Calculated data: band gaps of 14 crystals of space group C2. Method: LDA. Program: CP2K. The calculations use structures relaxed beforehand with PBEsol. Mean atomic mass comes from the formula alone, not from the calculations.

```
crystal	band gap (eV)	mean atomic mass (u)
SiO2	6.728	20.0
YScF6	5.617	31.0
TiGe2O6	3.841	32.1
Si2GeSnO8	3.299	31.3
MgZnO2	1.969	30.4
ZrSi2Ge3N8	1.692	34.1
Zn5Se2S3	1.565	58.1
YSc2Al3N6	0.734	28.7
Ga2Ag2SeS3	0.587	66.3
Cd2Ge2Sb3P	0.000	95.8
TiVSi2Ge2	0.000	50.0
Ti4Si7Ge	0.000	38.4
Fe6CoNiB8	0.000	33.7
GaIn3Te2Se2	0.000	103.4
```

Mean atomic mass and band gap tend to move in opposite directions. Where the mean atomic mass is higher, the band gap is mostly smaller. TiGe2O6 goes against this: its mean atomic mass is higher than that of YSc2Al3N6 (32.1 u against 28.7 u), yet its band gap is larger (3.841 eV against 0.734 eV). Compare YScF6 with MgZnO2. Mean atomic mass: 31.0 u and 30.4 u, nearly the same. Band gap: 5.617 eV and 1.969 eV, clearly different. The 4 crystals that contain oxygen have a mean band gap of 3.959 eV. The others have a mean band gap of 1.020 eV.

With LDA, calculated band gaps tend to be smaller than measured.